Below are the calculated maximum shift of a host atom and outward shift of the neighbours of 12 point defects in crystals that contain oxygen. All values were obtained with SevenNet-l3i5 in SevenNet.

```
crystal	crystal structure	defect	max. shift of a host atom (Å)	mean outward shift of neighbours (Å)
Si3GeO8	Cmmm	Ge-on-Si antisite (site 1 of 2), cell of 24 atoms	0.1	0.067
MgZnO2	R-3m	Zn vacancy, cell of 31 atoms	0.1	0.108
LaYO3	R32	La-on-Y antisite, cell of 40 atoms	0.1	0.090
GaCuO2	P6_3/mmc	Ga-on-Cu antisite, cell of 32 atoms	0.1	-0.026
AlInO3	R3m	Al-on-In antisite, cell of 35 atoms	0.2	-0.192
InGaZnO4	Imma	O vacancy (next to 1 Ga, 2 In and 1 Zn), cell of 27 atoms	0.3	-0.127
Ga3InO6	R3	In vacancy, cell of 39 atoms	0.3	0.105
ZnRh2O4	spinel	O vacancy, cell of 55 atoms	0.3	-0.064
Ti3WO8	Cmmm	O vacancy (site 1 of 3), cell of 23 atoms	0.3	0.161
Cu2O	Pn-3m	O vacancy, cell of 23 atoms	0.3	-0.332
CuAsH2O4	Pna2_1	H vacancy (site 1 of 2), cell of 31 atoms	0.7	0.200
SiO2	I-4	O vacancy (site 2 of 2), cell of 35 atoms	0.8	-0.337
```

Sorting by the outward shift of the neighbours does not bring the maximum shift of a host atom into any recognizable order. The largest outward shift of the neighbours in the table belongs to the H vacancy in CuAsH2O4, at 0.200 Å. The smallest outward shift of the neighbours belongs to the O vacancy in SiO2, at -0.337 Å. Although the O vacancy in Cu2O and the O vacancy in SiO2 differ little in outward shift of the neighbours, with -0.332 Å and -0.337 Å, the maximum shift of a host atom is 0.3 Å for the O vacancy in Cu2O and 0.8 Å for the O vacancy in SiO2.